Computed surface energy and minimum direct gap for films with (010) faces

For 9 films with (010) faces, the surface energy and minimum direct gap were calculated with r2SCAN using GPAW. The results are tabulated below.

```
crystal        crystal structure    film  surface energy (J/m²)  minimum direct gap (eV)
Au2O3(010)                  Fdd2   9.6 Å                    1.4                    0.504
Si2SnN4(010)              P2_1/m   6.1 Å                    2.1                    0.984
ZnHg2Te3(010)               Imm2   6.9 Å                    0.2                    1.340
Cd3Se2S(010)              Cmc2_1  11.0 Å                    0.4                    1.633
V2O5(010)                   Pmmn  17.5 Å                    0.8                    1.715
CaC2(010)                   C2/c   6.1 Å                    1.0                    2.208
SiO2(010)                     Cc  13.1 Å                    1.9                    2.423
PbSO3(010)                P2_1/m   8.1 Å                    0.5                    2.909
MgSiN2(010)               Pna2_1   6.5 Å                    2.1                    3.582
```

The mean surface energy was 2.0 J/m² for the 3 crystals that contain silicon and 0.7 J/m² for all other entries. The minimum direct gap and the surface energy showed no evident connection across these crystals.